Listed below are the density and volume per atom of 16 crystals of space group Pm-3m, as calculated with LDA using ABINIT 10.8.3. The mean atomic mass is given for reference and is derived from the chemical formula alone.

```
crystal   density (g/cm³)  volume per atom (Å³)  mean atomic mass (u)
Ni3PtSi8              6.1                  13.5                  49.7
Mg3PN                 2.8                  13.9                  23.6
Mg3AsN                3.7                  14.4                  32.4
Sr3CaF8               4.4                  14.5                  37.9
Sr3ZnO4               5.5                  14.8                  49.0
Mg3SbN                4.4                  15.8                  41.7
Sc3SnC                5.1                  17.5                  53.1
Sc3InC                4.9                  17.7                  52.3
Hf3PbB               13.6                  18.4                 150.7
Sc3PbB                6.1                  19.2                  70.6
Mg3PbB                5.0                  19.2                  58.2
Sr4TeO3               4.9                  22.2                  65.8
Ba4SO3                5.6                  23.5                  78.7
Sr3BiN                6.1                  26.6                  97.2
Sn                    7.2                  27.2                 118.7
Sr4Te3O               5.0                  31.3                  93.7
```

In general, a higher density is accompanied by a higher mean atomic mass. An exception to this trend is Ni3PtSi8: its density is higher than that of Sr4Te3O (6.1 g/cm³ vs 5.0 g/cm³), yet its mean atomic mass is lower (49.7 u vs 93.7 u). Sr4Te3O is less dense than Ni3PtSi8 even though its atoms are heavier on average. This follows from the volume per atom, which is 31.3 Å³ for Sr4Te3O and 13.5 Å³ for Ni3PtSi8. A further exception is found for Sr3ZnO4 and Sr4TeO3: Sr3ZnO4 has the higher density of the two (5.5 g/cm³ against 4.9 g/cm³), yet its mean atomic mass (49.0 u) is lower than that of Sr4TeO3 (65.8 u). The lower density of Sr4TeO3 compared with Sr3ZnO4, despite its heavier atoms, is explained by its larger volume per atom, 22.2 Å³ against 14.8 Å³. The highest density in the table is found for Hf3PbB, at 13.6 g/cm³, and the lowest for Mg3PN, at 2.8 g/cm³.